The table lists the electron affinity, ionisation energy and surface energy of 10 films with (11-20) faces, calculated with PBEsol in VASP 6.6.1.

| crystal | crystal structure | film | electron affinity (eV) | ionisation energy (eV) | surface energy (J/m²) |
|---|---|---|---|---|---|
| CdAs2O6(11-20) | P-31m | 9.8 Å | 6.165 | 7.67 | 1.1 |
| GaAlAs2(11-20) | R3m | 6.0 Å | 5.000 | 5.20 | 0.8 |
| AlTlAsP(11-20) | P3m1 | 6.2 Å | 4.764 | 5.24 | 0.5 |
| GaAuTe2(11-20) | R3m | 6.7 Å | 4.725 | 4.77 | 0.2 |
| InBSb2(11-20) | P3m1 | 8.1 Å | 4.343 | 4.43 | 0.2 |
| CrCdTeS(11-20) | P3m1 | 3.8 Å | 4.288 | 4.31 | 0.2 |
| AlGa3As3P(11-20) | R3m | 7.9 Å | 4.178 | 5.17 | 0.7 |
| Zn2Cd2TeS3(11-20) | P3m1 | 10.1 Å | 3.981 | 5.15 | 0.2 |
| GaBN2(11-20) | P3m1 | 8.6 Å | 3.079 | 5.21 | 0.6 |
| AlGaB2N4(11-20) | P3m1 | 5.7 Å | 3.069 | 5.14 | 0.6 |

Crystals with a higher ionisation energy mostly have a higher surface energy as well. AlTlAsP(11-20) and AlGa3As3P(11-20) run counter to this tendency. The ionisation energy of AlTlAsP(11-20) (5.24 eV) exceeds that of AlGa3As3P(11-20) (5.17 eV), whereas the surface energy of AlTlAsP(11-20) (0.5 J/m²) is lower than that of AlGa3As3P(11-20) (0.7 J/m²). The ionisation energy hardly separates AlGa3As3P(11-20) (5.17 eV) from Zn2Cd2TeS3(11-20) (5.15 eV). Their surface energies, 0.7 J/m² and 0.2 J/m², are clearly apart. The ionisation energy ranges from 4.31 eV for CrCdTeS(11-20) to 7.67 eV for CdAs2O6(11-20). Averaged over the 4 crystals that contain arsenic, the ionisation energy is 5.82 eV. For the rest it is 4.83 eV.